Computed minimum optical phonon frequency, maximum zone-centre phonon frequency without LO shift and density for crystals that contain oxygen

These are calculated values, not measured ones: minimum optical phonon frequency, maximum zone-centre phonon frequency without LO shift and density for 12 crystals that contain oxygen, computed with PET-MAD-S 1.6+D3(BJ) using UPET.

| crystal | structure | min. optical phonon at Γ (cm⁻¹) | max. phonon at Γ, no LO shift (cm⁻¹) | density (g/cm³) |
|---|---|---|---|---|
| LuTlO2 | R-3m | 20 | 492 | 10.70 |
| SrHfO3 | R3m | 26 | 600 | 7.53 |
| Ba2HfTiO6 | P4/mmm | -271 | 701 | 7.31 |
| Ba3WO6 | R-3 | 66 | 790 | 6.30 |
| ZrO2 | P4_2/nmc | 85 | 653 | 6.09 |
| LaNbO4 | I4_1/a | 76 | 762 | 5.86 |
| AlGaO3 | R-3 | 185 | 726 | 5.33 |
| SrTiO3 | R3m | 58 | 535 | 5.16 |
| BaCaTi2O6 | P4/mmm | -125 | 780 | 5.13 |
| LiWAsO6 | Imma | -215 | 959 | 5.08 |
| H6C14SN2OF2 | P-1 | 46 | 3193 | 1.63 |
| H4CN2O | P2_12_12 | 95 | 3602 | 1.51 |

The extremes of the maximum zone-centre phonon frequency without LO shift are H4CN2O at 3602 cm⁻¹ and LuTlO2 at 492 cm⁻¹. There is a tendency for the maximum zone-centre phonon frequency without LO shift to be lower where the density is higher. Ba3WO6 has a higher density than SrTiO3 (6.30 g/cm³ vs. 5.16 g/cm³), yet the maximum zone-centre phonon frequency without LO shift of Ba3WO6 is higher: 790 cm⁻¹ vs. 535 cm⁻¹. The table lists imaginary phonon frequencies as negative numbers. If one appears, the structure in this form is not stable.